### Effective hole mass and lattice parameter c of crystals of space group I-4m2

This table collects effective hole mass and lattice parameter c for 9 crystals of space group I-4m2, each calculated with r2SCAN+D3(BJ) in GPAW.

```
crystal     hole mass (mₑ)   c (Å)
Ge2CO2               0.648  12.095
AlGa2P3              0.274  16.347
Al2GaAs2P            0.271  16.733
Al2InAs2P            0.252  17.186
B3AsP2               0.250  13.809
AlGa2As2P            0.210  16.749
Al2GaSbAs2           0.199  17.452
AlGa2As3             0.177  16.893
AlGa2Sb3             0.146  18.235
```

As a rule, the entries with a larger effective hole mass are those with a smaller lattice parameter c. The trend does not hold for Al2GaAs2P and B3AsP2. Although the effective hole mass of Al2GaAs2P is larger (0.271 mₑ versus 0.250 mₑ), its lattice parameter c is larger (16.733 Å versus 13.809 Å). A mean effective hole mass of 0.213 mₑ holds for the 6 crystals that contain gallium, against 0.383 mₑ for the rest. The series AlGa2P3 0.274 mₑ, AlGa2As3 0.177 mₑ, AlGa2Sb3 0.146 mₑ replaces one element by the next one down its group. The effective hole mass drops at each step.